## Crystals of space group P-3m1 that contain tin and their calculated Fermi velocity, density and formation energy

For 9 crystals of space group P-3m1 that contain tin, the table gives the Fermi velocity, density and formation energy as obtained from optB86b-vdW calculations carried out with VASP.

| crystal | mean Fermi velocity (×10⁵ m/s) | density (g/cm³) | formation energy (eV/atom) |
|---|---|---|---|
| NiPdSn2 | 7.4 | 8.98 | -0.4122 |
| AuPtSn2 | 7.4 | 12.09 | -0.3817 |
| NiPtSn2 | 8.2 | 10.87 | -0.4696 |
| PdPtSn2 | 8.7 | 11.02 | -0.5718 |
| AgPtSn2 | 8.7 | 10.31 | -0.3089 |
| ZnNiSn2 | 8.7 | 7.81 | -0.1807 |
| CuPtSn2 | 9.1 | 10.46 | -0.3458 |
| AgPdSn2 | 9.7 | 8.72 | -0.2705 |
| CuPdSn2 | 10.0 | 8.68 | -0.2982 |

As a rule, though not always, a crystal with a higher density has a lower formation energy. AuPtSn2 and NiPtSn2 show that the rule can fail. The density is higher for AuPtSn2 (12.09 g/cm³) than for NiPtSn2 (10.87 g/cm³), whereas the formation energy is higher for AuPtSn2 (-0.3817 eV/atom) than for NiPtSn2 (-0.4696 eV/atom).